Table of minimum direct gap and ionisation energy for films with (010) faces

9 films with (010) faces with their minimum direct gap and ionisation energy, calculated with r2SCAN+D3(BJ) in the unnamed plane-wave code. Prior structure relaxation: PBEsol.

```
crystal             crystal structure    film  minimum direct gap (eV)  ionisation energy (eV)
RbTlTe(010)                      Pnma   5.1 Å                      1.8                    2.92
Sc3AlN4(010)                     C2/m   4.6 Å                      0.6                    3.64
AlGa2In3As3P3(010)                 Cm  12.2 Å                      1.6                    5.27
AlGaIn2As3P(010)                   Cm  10.3 Å                      1.5                    5.34
GaInN2(010)                        Cm   5.0 Å                      0.9                    5.52
MgZnCdO3(010)                      Cm   5.0 Å                      2.1                    5.70
CdSbS2Br(010)                    C2/m   5.9 Å                      1.3                    5.99
GeSn2N4(010)                   P2_1/m   6.6 Å                      0.7                    6.07
CaZrS3(010)                      Pnma   5.5 Å                      2.1                    6.34
```

Crystals that contain nitrogen (3 of them) average 0.7 eV in minimum direct gap, against 1.7 eV for the others. Minimum direct gap and ionisation energy show no clear relation in this table.